## Calculated surface energy, density of states near the Fermi level, mean nearest-neighbour distance and work function for films with (110) faces

For 13 films with (110) faces, the surface energy, density of states near the Fermi level, mean nearest-neighbour distance and work function were calculated with PBE in Quantum ESPRESSO 7.5 and are given in the table.

| crystal | crystal structure | film | surface energy (J/m²) | DOS within 0.2 eV of the Fermi level (states/eV per atom) | mean nearest-neighbour distance (Å) | work function (eV) |
|---|---|---|---|---|---|---|
| GaCo(110) | CsCl type | 12.2 Å | 1.36 | 0.6 | 2.4570 | 4.82 |
| MnCoPd2(110) | Pmmm | 4.4 Å | 1.46 | 1.1 | 2.5522 | 4.75 |
| Ir(110) | fcc | 6.8 Å | 2.85 | 1.6 | 2.6136 | 4.73 |
| NbW2Si6(110) | C2/m | 8.6 Å | 2.24 | 0.4 | 2.5257 | 4.72 |
| MnAlCoCu(110) | P4mm | 4.2 Å | 1.61 | 0.7 | 2.4555 | 4.59 |
| Nb(110) | bcc | 11.7 Å | 2.09 | 1.4 | 2.7992 | 4.55 |
| TaW2Mo2(110) | I4/mmm | 4.5 Å | 2.93 | 1.2 | 2.5781 | 4.49 |
| Sn(110) | I4_1/amd | 8.4 Å | 0.51 | 0.7 | 3.0152 | 4.33 |
| Ag(110) | fcc | 4.4 Å | 0.89 | 0.3 | 2.8569 | 4.28 |
| ScRu(110) | CsCl type | 6.8 Å | 1.92 | 1.2 | 2.7348 | 4.20 |
| Hf2NiRu(110) | P4/mmm | 9.1 Å | 1.79 | 0.8 | 2.6386 | 4.16 |
| In4Au(110) | Ccce | 11.4 Å | 0.43 | 0.4 | 2.8450 | 3.97 |
| Zr2HfN3(110) | I4/mmm | 6.9 Å | 1.40 | 0.4 | 2.2133 | 2.24 |

The surface energy mostly increases along with the density of states near the Fermi level. MnCoPd2(110) does not follow this tendency. Compared with NbW2Si6(110), it has the higher density of states near the Fermi level (1.1 states/eV per atom against 0.4 states/eV per atom), but the lower surface energy (1.46 J/m² against 2.24 J/m²). Ir(110) has the highest density of states near the Fermi level of the table, 1.6 states/eV per atom, and Ag(110) the lowest, 0.3 states/eV per atom.